Crystals of space group Fm-3m that contain chlorine: band gaps

This table holds band gaps for 7 crystals of space group Fm-3m that contain chlorine. The calculations used MS2 as implemented in GPAW. All crystal structures had been relaxed with PBEsol before these calculations. Mean atomic masses come from the formulas, not from the calculations.

```
crystal     band gap (eV)  mean atomic mass (u)
Rb2SnCl6              3.0                  55.8
Cs2CdPbCl6            2.7                  79.8
K2MoCl6               0.0                  43.0
Cs2SnCl6              3.2                  66.4
K2TiCl6               2.5                  37.6
Cs2MnTlCl6            0.0                  73.8
K2SnCl6               3.0                  45.5
```

In this set, the band gap does not follow the mean atomic mass in any clear way.